Here 9 elemental crystals appear with their mean nearest-neighbour distance and density, each computed with SCAN using VASP.

```
crystal  structure  mean nearest-neighbour distance (Å)  density (g/cm³)
Ag        P6_3/mmc                                 2.88           10.528
C         P6_3/mmc                                 1.54            3.539
Sn        P6_3/mmc                                 2.83            5.603
As            R-3m                                 2.52            5.736
Ag            R-3m                                 2.89           10.503
Sb          P4/mmm                                 3.06            6.937
Ge         diamond                                 2.46            5.255
Si        P4_32_12                                 2.36            2.572
Bi             fcc                                 3.52           11.226
```

Crystals with a larger mean nearest-neighbour distance mostly have a higher density as well. Compare Sb with Ag (P6_3/mmc): Sb has the larger mean nearest-neighbour distance (3.06 Å versus 2.88 Å) but the lower density (6.937 g/cm³ versus 10.528 g/cm³). The mean nearest-neighbour distance ranges from 1.54 Å for C to 3.52 Å for Bi.